The table holds the distance to the site's neighbours, substitution energy and change in volume per atom of 9 lead-doped crystals. All values are my own calculations with SevenNet-0+D3(BJ), run in SevenNet.

| crystal | crystal structure | defect | mean distance to neighbours (Å) | substitution energy (eV) | change in volume (%) |
|---|---|---|---|---|---|
| La2O3 | P-3m1 | Pb-doped, cell of 45 atoms | 2.6431 | 6.14 | 0.4 |
| InSe | P6_3/mmc | Pb-doped, cell of 32 atoms | 2.8266 | 0.53 | 0.5 |
| Sb4SeS5 | Cm | Pb-doped, cell of 30 atoms | 2.9530 | -0.48 | 0.8 |
| Y2O3 | Ia-3 | Pb-doped, cell of 40 atoms | 2.4219 | 6.92 | 1.0 |
| Bi2BrClO2 | Imma | Pb-doped, cell of 24 atoms | 2.5052 | 0.80 | 1.6 |
| Sc2InN3 | P-3m1 | Pb-doped, cell of 36 atoms | 2.4410 | 1.88 | 1.8 |
| InAlSb2 | R3m | Pb-doped, cell of 28 atoms | 2.9929 | 0.51 | 2.6 |
| CdP2 | Pna2_1 | Pb-doped, cell of 24 atoms | 2.6711 | 1.29 | 2.8 |
| Ga6AsP5 | R3 | Pb-doped, cell of 24 atoms | 2.6492 | 1.76 | 3.7 |

Crystals with a larger distance to the site's neighbours mostly have a lower substitution energy, though not without exceptions. Pb-doped Ga6AsP5 does not fit this: its distance to the site's neighbours is larger than that of Pb-doped Bi2BrClO2 (2.6492 Å against 2.5052 Å), yet its substitution energy is higher (1.76 eV against 0.80 eV). Averaged over the 3 crystals that contain oxygen, the substitution energy is 4.62 eV. For the rest it is 0.92 eV. I note that Pb-doped La2O3 and Pb-doped Ga6AsP5 share nearly the same distance to the site's neighbours (2.6431 Å, 2.6492 Å) but differ clearly in substitution energy (6.14 eV, 1.76 eV). The highest substitution energy here belongs to Pb-doped Y2O3, at 6.92 eV. At the other end is Pb-doped Sb4SeS5, with -0.48 eV.

The defects are neutral, and their energies are for atoms exchanged with the pure elements.